**Volume per atom and density of crystals that contain aluminium**

Calculations with PBE+D3, run in GPAW, supply the volume per atom and density of the 11 crystals that contain aluminium in the table.

| crystal | volume per atom (Å³) | density (g/cm³) |
|---|---|---|
| AlP (zinc blende) | 20.603 | 2.34 |
| AlGa2InSb4 (Pm) | 30.690 | 5.20 |
| Al2GaAs3 (Imm2) | 23.282 | 4.14 |
| GaAlN2 (P3m1) | 11.285 | 4.59 |
| AlIn3Sb4 (P3m1) | 33.802 | 5.27 |
| SrAl3Ga (Cmme) | 21.979 | 3.60 |
| Al3InAs4 (P-43m) | 24.387 | 4.22 |
| AlAs (zinc blende) | 23.175 | 3.65 |
| AlInAs2 (R3m) | 25.814 | 4.69 |
| GaAlAs2 (R3m) | 23.338 | 4.39 |
| AlGaIn2As2P2 (Pmm2) | 24.447 | 4.57 |

The table shows a tendency for the volume per atom to increase along with the density. GaAlN2 and Al2GaAs3 run against this trend: GaAlN2 has the higher density (4.59 g/cm³ against 4.14 g/cm³), yet its volume per atom is smaller, 11.285 Å³ against 23.282 Å³. To obtain the density in g/cm³, one divides the mean atomic mass in u by the volume per atom in Å³ and multiplies the result by 1.6605. Averaged over the 5 crystals that contain indium, the density comes to 4.79 g/cm³, compared with 3.78 g/cm³ for the rest. For GaAlN2 the density is 4.59 g/cm³ and for AlGaIn2As2P2 it is 4.57 g/cm³, almost the same, but the volume per atom reaches 11.285 Å³ and 24.447 Å³ respectively. AlIn3Sb4 has the highest density in the table, 5.27 g/cm³, and AlP the lowest, 2.34 g/cm³.